**Calculated Young's modulus and Debye temperature of crystals that contain lithium**

The table lists the Young's modulus and Debye temperature of 6 crystals that contain lithium, calculated with SevenNet-l3i5 in SevenNet 0.13.0.

```
crystal	structure	Young's modulus (GPa)	elastic Debye temperature (K)
NaLiSe2	P6_3/mmc	12	135.04
Li2VSe2	P-4m2	34	230.25
LiScNbS4	P2/m	56	317.63
NaLiTaNbO6	C2	58	293.09
LiTi2O3	P-3m1	129	521.52
Li2Al3AuO6	C2/m	129	467.84
```

Most crystals with a higher Young's modulus also show a higher Debye temperature. The tendency does not hold for NaLiTaNbO6 and LiScNbS4. Although NaLiTaNbO6 has a higher Young's modulus, 58 GPa against 56 GPa, its Debye temperature of 293.09 K is lower than the 317.63 K of LiScNbS4. Averaged over the 3 crystals that contain oxygen, the Young's modulus is 105 GPa. The remaining crystals average 34 GPa.